### Birefringence and isotopically pure lattice thermal conductivity at 300 K of crystals of space group I4_1/amd that contain oxygen

This table lists the birefringence and isotopically pure lattice thermal conductivity at 300 K of 7 crystals of space group I4_1/amd that contain oxygen, calculated with PBEsol in VASP 6.6.1.

| crystal | birefringence, extraordinary less ordinary index | lattice thermal conductivity at 300 K, single isotopes (W/(m K)) |
|---|---|---|
| InPO4 | 0.07 | 7 |
| HfTiO4 | 0.20 | 2 |
| ZrO2 | −0.05 | 12 |
| BiVO4 | 0.37 | 2 |
| YVO4 | 0.21 | 8 |
| SiO2 | 0.02 | 86 |
| ZrSiO4 | 0.05 | 21 |

Crystals with a higher birefringence tend to have a lower isotopically pure lattice thermal conductivity at 300 K, although the relation is not strict. The tendency does not hold for YVO4 and InPO4. Although the birefringence of YVO4 is higher (0.21 compared with 0.07), its isotopically pure lattice thermal conductivity at 300 K, 8 W/(m K), is higher than that of InPO4, 7 W/(m K).